**Elastic constant C11, elastic constant C13, minimum optical phonon frequency and elastic constant C12 calculated for crystals of four elements**

The 17 crystals of four elements in the table below were treated with PET-OMAD-S in UPET, and their calculated elastic constant C11, elastic constant C13, minimum optical phonon frequency and elastic constant C12 are listed.

```json
[
  {"crystal": "NbWSi2C4", "structure": "P3m1", "C11 (GPa)": 332, "C13 (GPa)": 148, "min. optical phonon at Γ (cm⁻¹)": 80.1, "C12 (GPa)": 125.33},
  {"crystal": "Li2NbVO6", "structure": "R-3", "C11 (GPa)": 277, "C13 (GPa)": 90, "min. optical phonon at Γ (cm⁻¹)": -305.3, "C12 (GPa)": 59.26},
  {"crystal": "AlInB2N4", "structure": "R3m", "C11 (GPa)": 264, "C13 (GPa)": 106, "min. optical phonon at Γ (cm⁻¹)": 95.8, "C12 (GPa)": 214.70},
  {"crystal": "Lu2Pt2BiSb", "structure": "R3m", "C11 (GPa)": 165, "C13 (GPa)": 67, "min. optical phonon at Γ (cm⁻¹)": 60.3, "C12 (GPa)": 67.95},
  {"crystal": "La2AgPtGe2", "structure": "P-6m2", "C11 (GPa)": 164, "C13 (GPa)": 60, "min. optical phonon at Γ (cm⁻¹)": 50.1, "C12 (GPa)": 79.80},
  {"crystal": "CuSiAsS", "structure": "R3m", "C11 (GPa)": 142, "C13 (GPa)": 42, "min. optical phonon at Γ (cm⁻¹)": 66.0, "C12 (GPa)": 61.30},
  {"crystal": "SiGePbC", "structure": "P3m1", "C11 (GPa)": 141, "C13 (GPa)": 40, "min. optical phonon at Γ (cm⁻¹)": 48.3, "C12 (GPa)": 51.31},
  {"crystal": "Y4InPd4Bi", "structure": "P4/m", "C11 (GPa)": 126, "C13 (GPa)": 69, "min. optical phonon at Γ (cm⁻¹)": 57.9, "C12 (GPa)": 65.93},
  {"crystal": "Ag4BN2Cl", "structure": "P4/mmm", "C11 (GPa)": 113, "C13 (GPa)": 66, "min. optical phonon at Γ (cm⁻¹)": 27.9, "C12 (GPa)": 63.07},
  {"crystal": "SrZn2AsP", "structure": "P4mm", "C11 (GPa)": 107, "C13 (GPa)": 35, "min. optical phonon at Γ (cm⁻¹)": 73.5, "C12 (GPa)": 13.32},
  {"crystal": "SrZnCdAs2", "structure": "P3m1", "C11 (GPa)": 103, "C13 (GPa)": 32, "min. optical phonon at Γ (cm⁻¹)": 63.1, "C12 (GPa)": 34.22},
  {"crystal": "CaHfAu2Sn4", "structure": "P4/mmm", "C11 (GPa)": 100, "C13 (GPa)": 55, "min. optical phonon at Γ (cm⁻¹)": 45.9, "C12 (GPa)": 73.83},
  {"crystal": "SnPb2SeS2", "structure": "P-3m1", "C11 (GPa)": 85, "C13 (GPa)": 45, "min. optical phonon at Γ (cm⁻¹)": 40.1, "C12 (GPa)": 29.70},
  {"crystal": "Ge2SnPb2C", "structure": "I-4m2", "C11 (GPa)": 83, "C13 (GPa)": 42, "min. optical phonon at Γ (cm⁻¹)": 33.3, "C12 (GPa)": 30.88},
  {"crystal": "In2AgAsSe2", "structure": "I-4m2", "C11 (GPa)": 80, "C13 (GPa)": 44, "min. optical phonon at Γ (cm⁻¹)": 37.3, "C12 (GPa)": 31.28},
  {"crystal": "In4BSb4As", "structure": "R-3m", "C11 (GPa)": 67, "C13 (GPa)": 51, "min. optical phonon at Γ (cm⁻¹)": -51.8, "C12 (GPa)": 56.09},
  {"crystal": "Zn2CdHgTe4", "structure": "P3m1", "C11 (GPa)": 64, "C13 (GPa)": 29, "min. optical phonon at Γ (cm⁻¹)": 20.6, "C12 (GPa)": 34.64}
]
```

A higher elastic constant C13 is, on the whole, accompanied by a higher elastic constant C12. This tendency is not without exceptions. Li2NbVO6 has a higher elastic constant C13 than CaHfAu2Sn4 (90 GPa against 55 GPa), yet its elastic constant C12 is lower (59.26 GPa against 73.83 GPa). At 148 GPa, the elastic constant C13 of NbWSi2C4 is the highest in the set. The lowest value, 29 GPa, belongs to Zn2CdHgTe4. Where a phonon frequency appears as negative in the table, it corresponds to an imaginary frequency. Such modes imply that the structure, as given, is not stable.